This step of the workflow collects the mean nearest-neighbour distance, net spin moment per atom, density of states near the Fermi level and density of 10 crystals that contain cerium, each calculated with PBEsol using VASP.

| crystal | structure | mean nearest-neighbour distance (Å) | net moment per atom (μB) | DOS within 0.2 eV of the Fermi level (states/eV per atom) | density (g/cm³) |
|---|---|---|---|---|---|
| CeMg2 | cubic Laves | 3.1773 | 0.35 | 2.84 | 4.1 |
| Ce2AsICl2 | P4mm | 2.9673 | 0.30 | 2.80 | 6.2 |
| CePrH4 | R-3m | 2.3258 | 0.52 | 2.68 | 6.0 |
| CeAl2Ni | Cmcm | 2.5217 | 0.12 | 2.13 | 5.8 |
| CeAlSi | I4_1md | 2.6606 | 0.29 | 2.00 | 5.2 |
| Ce2CuS4 | I4/mmm | 2.4859 | 0.22 | 1.84 | 5.6 |
| CeBrCl2 | Pm | 2.9089 | 0.25 | 1.78 | 4.6 |
| LaCeH4 | R-3m | 2.3476 | 0.14 | 1.31 | 5.7 |
| CeIr3B2 | P6/mmm | 2.3652 | 0.08 | 0.74 | 15.3 |
| Ba2CeMoO6 | P4/mmm | 2.2211 | 0.13 | 0.32 | 6.6 |

In this table, a higher density of states near the Fermi level mostly goes along with a larger net spin moment per atom. This does not hold for CeAl2Ni and CeBrCl2. Although CeAl2Ni has the higher density of states near the Fermi level of the two (2.13 states/eV per atom against 1.78 states/eV per atom), its net spin moment per atom is smaller, at 0.12 μB against 0.25 μB. Of the crystals in the table, CePrH4 has the largest net spin moment per atom, at 0.52 μB, and CeIr3B2 has the smallest, at 0.08 μB.